The table lists minimum direct gap, ionisation energy and electron affinity for 11 films with (010) faces, calculated with PBE in GPAW. Structures were relaxed beforehand with r2SCAN.

```json
[
  {"crystal": "RbO(010)", "crystal structure": "Immm", "film": "11.9 Å", "minimum direct gap (eV)": 1.088, "ionisation energy (eV)": 2.5, "electron affinity (eV)": 1.5},
  {"crystal": "CaCl2(010)", "crystal structure": "Pnnm", "film": "16.2 Å", "minimum direct gap (eV)": 5.306, "ionisation energy (eV)": 7.7, "electron affinity (eV)": 2.5},
  {"crystal": "CaC2(010)", "crystal structure": "C2/c", "film": "6.1 Å", "minimum direct gap (eV)": 1.863, "ionisation energy (eV)": 4.9, "electron affinity (eV)": 3.0},
  {"crystal": "Al2GaAs3(010)", "crystal structure": "Imm2", "film": "12.2 Å", "minimum direct gap (eV)": 1.629, "ionisation energy (eV)": 5.0, "electron affinity (eV)": 3.9},
  {"crystal": "Ga3Sb2As(010)", "crystal structure": "Imm2", "film": "12.7 Å", "minimum direct gap (eV)": 0.458, "ionisation energy (eV)": 4.6, "electron affinity (eV)": 4.2},
  {"crystal": "SiGeSnN4(010)", "crystal structure": "P2_1/m", "film": "4.7 Å", "minimum direct gap (eV)": 0.165, "ionisation energy (eV)": 5.7, "electron affinity (eV)": 5.5},
  {"crystal": "SiGe3(010)", "crystal structure": "Imm2", "film": "6.5 Å, H-capped", "minimum direct gap (eV)": 0.886, "ionisation energy (eV)": 4.5, "electron affinity (eV)": 3.6},
  {"crystal": "AlAgO2(010)", "crystal structure": "Pna2_1", "film": "10.3 Å", "minimum direct gap (eV)": 1.040, "ionisation energy (eV)": 5.8, "electron affinity (eV)": 5.0},
  {"crystal": "Zn2SnO4(010)", "crystal structure": "Pbam", "film": "9.7 Å", "minimum direct gap (eV)": 1.467, "ionisation energy (eV)": 6.2, "electron affinity (eV)": 4.7},
  {"crystal": "Si2Ge(010)", "crystal structure": "Imm2", "film": "11.7 Å, H-capped", "minimum direct gap (eV)": 1.039, "ionisation energy (eV)": 4.4, "electron affinity (eV)": 3.4},
  {"crystal": "Au2O3(010)", "crystal structure": "Fdd2", "film": "9.6 Å", "minimum direct gap (eV)": 0.304, "ionisation energy (eV)": 6.0, "electron affinity (eV)": 5.8}
]
```

A larger minimum direct gap tends to go with a smaller electron affinity in this set. Zn2SnO4(010) and SiGe3(010) go against this: Zn2SnO4(010) has the larger minimum direct gap (1.467 eV against 0.886 eV), yet its electron affinity is larger, 4.7 eV against 3.6 eV. The minimum direct gap is largest for CaCl2(010) at 5.306 eV and smallest for SiGeSnN4(010) at 0.165 eV.